The table below lists the bulk modulus and Young's modulus of 18 crystals of space group Amm2, all calculated with MACE-MPA-0 in MACE 0.3.16.

| crystal | bulk modulus (GPa) | Young's modulus (GPa) |
|---|---|---|
| TaW2N3 | 464 | 449 |
| RuW3Mo2 | 287 | 260 |
| Nb2Co5Ir | 255 | 274 |
| Co7Rh | 207 | 246 |
| CaMgTi4O8 | 188 | 187 |
| PdPt5Ge3 | 186 | 92 |
| Fe2Co2NiPt | 184 | 212 |
| GePN3 | 173 | 262 |
| TiCrH | 154 | 151 |
| BaSrZr2O6 | 136 | 193 |
| MgZrHfO5 | 129 | 150 |
| Ti3Cd2Ni3Si | 118 | 100 |
| Mg2ZnCuO4 | 107 | 75 |
| TlSn2SbO6 | 105 | 128 |
| Ti2VMn2Zn3 | 104 | 124 |
| ZnCu5O6 | 95 | 92 |
| YbScSi2 | 73 | 121 |
| Al2In2As3P | 68 | 72 |

Of all the crystals in the table, TaW2N3 has the highest Young's modulus, 449 GPa, and Al2In2As3P the lowest, 72 GPa. Crystals with a higher Young's modulus tend to have a higher bulk modulus as well, though the rule is not without exceptions. Exceptions exist, and MgZrHfO5 and PdPt5Ge3 provide one. Although MgZrHfO5 has the higher Young's modulus of the two, 150 GPa against 92 GPa, its bulk modulus of 129 GPa is lower than that of PdPt5Ge3, 186 GPa. Averaged over the 3 crystals that contain zinc, the Young's modulus comes to 97 GPa, compared with 193 GPa for the rest.